## Table of density, formation energy and mean nearest-neighbour distance for crystals of space group Cm

The density, formation energy and mean nearest-neighbour distance below were calculated for 16 crystals of space group Cm with PET-OMAD-S+D3(BJ), using UPET 0.3.1.

```
crystal        density (g/cm³)  formation energy (eV/atom)  mean nearest-neighbour distance (Å)
W3SeS5                   8.644                       -0.95                                 2.40
Bi3SbTe6                 8.090                       -0.19                                 3.03
Mo5Te3Se7                7.851                       -0.55                                 2.54
GeSnBi4Se8               7.632                       -0.36                                 2.80
Mo4TeSe4S3               6.962                       -0.78                                 2.46
MoSeS                    6.549                       -0.89                                 2.42
GaIn4Sb2As3              5.836                       -0.07                                 2.58
ZnCd3Se4                 5.788                       -0.50                                 2.51
GaInSbP                  5.416                       -0.09                                 2.46
In6SbAsP4                5.296                       -0.11                                 2.55
Ga6SbAsP4                4.855                       -0.29                                 2.36
Al3GaIn2As3P3            4.288                       -0.30                                 2.39
Si5SnC6                  4.167                       -0.06                                 1.89
Si5GeC6                  3.791                       -0.20                                 1.88
Al6SbAsP4                3.108                       -0.39                                 2.37
AlB5P3N3                 2.560                       -0.38                                 1.61
```

In most cases, a crystal with a higher density also has a larger mean nearest-neighbour distance. Compare W3SeS5 and GaIn4Sb2As3: the density of W3SeS5 is higher (8.644 g/cm³ against 5.836 g/cm³), but its mean nearest-neighbour distance is smaller (2.40 Å against 2.58 Å). A further exception: with 6.549 g/cm³ against 5.296 g/cm³, MoSeS has a higher density than In6SbAsP4, yet a smaller mean nearest-neighbour distance (2.42 Å against 2.55 Å). At 8.644 g/cm³, the density of W3SeS5 is the highest in the table. At 2.560 g/cm³, that of AlB5P3N3 is the lowest.